Results for films with (010) faces: band gap, electron affinity and ionisation energy

All values in the table were calculated with HSE06@PBE using GPAW. They cover the band gap, electron affinity and ionisation energy of 7 films with (010) faces. The crystal structures had been relaxed beforehand with r2SCAN.

| crystal | crystal structure | film | band gap (eV) | electron affinity (eV) | ionisation energy (eV) |
|---|---|---|---|---|---|
| LiGaO2(010) | Pna2_1 | 9.6 Å | 4.5 | 3.3 | 7.8 |
| Al3Ga2P5(010) | Cm | 3.9 Å | 2.9 | 3.5 | 6.4 |
| Cd3Se2S(010) | Cmc2_1 | 7.4 Å | 2.2 | 4.1 | 6.4 |
| GaIn3P4(010) | Cm | 6.1 Å | 1.8 | 4.1 | 5.9 |
| AlGa2As2P(010) | Cm | 7.9 Å | 1.8 | 3.8 | 5.6 |
| HgP4(010) | P2_1/c | 13.0 Å | 1.0 | 4.2 | 5.2 |
| CsO(010) | Immm | 6.4 Å | 2.6 | 1.0 | 3.6 |

In the table, HgP4(010) has the smallest band gap, 1.0 eV, and LiGaO2(010) the largest, 4.5 eV. Where the electron affinity is larger, the band gap is usually smaller. Cd3Se2S(010) has a larger electron affinity than AlGa2As2P(010), 4.1 eV against 3.8 eV, but a larger band gap, 2.2 eV against 1.8 eV. This runs against the trend.